### Calculated values of effective electron mass and band gap, crystals that contain calcium

For 9 crystals that contain calcium, the effective electron mass and band gap were calculated with LDA in CP2K 2026.2. The results are given below. Before the present calculations, each structure was relaxed with r2SCAN. Unlike the other columns, the mean atomic mass follows from the formula alone.

```
crystal        structure  mean atomic mass (u)  electron mass (mₑ)  band gap (eV)
CaCO3               Pnma                 20.02                1.29           4.67
RbCaCO3F           P-6m2                 29.22                0.56           4.13
K2CaMgF6           Fm-3m                 25.66                0.53           6.56
CaZnO2               R3m                 34.36                0.38           2.22
CaZnO2          I4_1/amd                 34.36                0.34           2.36
CaMgCdO3            C2/m                 37.46                0.31           1.58
CaMg2ZnCd2O6          Cm                 39.57                0.23           1.15
CaMg2ZnCd2S6          Cm                 47.60                0.19           1.81
CaMg2ZnCd2Se6         Cm                 71.06                0.13           1.23
```

The mean atomic mass mostly decreases as the effective electron mass increases, with some exceptions. Compare RbCaCO3F and K2CaMgF6: the effective electron mass is 0.56 mₑ for RbCaCO3F and 0.53 mₑ for K2CaMgF6, so RbCaCO3F has the larger effective electron mass. Its mean atomic mass is nevertheless higher, at 29.22 u against 25.66 u. The 5 crystals that contain zinc have a mean effective electron mass of 0.25 mₑ, against 0.67 mₑ for the others. Band gaps calculated with LDA are usually smaller than measured ones.